**Outward shift of the neighbours and maximum shift of a host atom of point defects in crystals that contain oxygen**

Calculated outward shift of the neighbours and maximum shift of a host atom are given for 10 point defects in crystals that contain oxygen. The calculations were done with PBEsol in VASP 6.6.1.

| crystal | crystal structure | defect | mean outward shift of neighbours (Å) | max. shift of a host atom (Å) |
|---|---|---|---|---|
| MgZn5O6 | Cm | O vacancy (site 5 of 6), cell of 35 atoms | -0.160 | 0.27 |
| WO3 | P4/mmm | W vacancy, −1% biaxial strain in the (001) plane, cell of 31 atoms | -0.065 | 0.22 |
| Ba2ZrNbO6 | P4/mmm | O vacancy (next to 1 Nb and 1 Zr), cell of 29 atoms | 0.007 | 0.06 |
| Na6BrClO2 | Fm-3m | Br-on-Cl antisite, cell of 40 atoms | 0.021 | 0.02 |
| LaAlO3 | R-3c | La vacancy, cell of 39 atoms | 0.094 | 0.27 |
| GeSnO4 | Cmmm | Sn-on-Ge antisite, cell of 24 atoms | 0.110 | 0.13 |
| Zr2HfTiO8 | Cmm2 | O vacancy (site 4 of 4), cell of 23 atoms | 0.119 | 0.15 |
| ZrTiO4 | I-4m2 | O vacancy (next to 2 Ti and 1 Zr), −1% biaxial strain in the (001) plane, cell of 29 atoms | 0.172 | 0.20 |
| RuO2 | P4_2/mnm | Ru vacancy, cell of 23 atoms | 0.188 | 0.23 |
| KLiTa2O6 | R3 | Li-on-Ta antisite (site 2 of 2), cell of 30 atoms | 0.206 | 0.38 |

In this table, no clear relation is seen between outward shift of the neighbours and maximum shift of a host atom.